Summary of formation energy and volume per atom for crystals that contain cadmium

For 9 crystals that contain cadmium, the formation energy and volume per atom were calculated with SevenNet-l3i5+D3(BJ), using SevenNet. The results are given in the table below.

```
crystal	formation energy (eV/atom)	volume per atom (Å³)
MgCdH4O4 (C2/m)	-1.4131	9.034
Zn3CdHg2O6 (Cm)	-0.9404	14.528
CdS (NiAs type)	-0.6005	20.224
ZnCdSe2 (P-4m2)	-0.6019	25.590
Cd7HgSe2S6 (Cm)	-0.5872	26.248
Cd2BrCl3 (Fmm2)	-1.0814	29.798
Zn3CdTe4 (P3m1)	-0.3711	29.895
Cd3Sn3Se5S (P3m1)	-0.3907	31.814
ZnCd3Te4 (Cm)	-0.3577	33.141
```

In most cases, a higher formation energy goes together with a larger volume per atom. One exception: CdS has a higher formation energy than Cd2BrCl3 (-0.6005 eV/atom against -1.0814 eV/atom), while the volume per atom of CdS is smaller (20.224 Å³ against 29.798 Å³). The volume per atom ranges from 9.034 Å³ for MgCdH4O4 to 33.141 Å³ for ZnCd3Te4.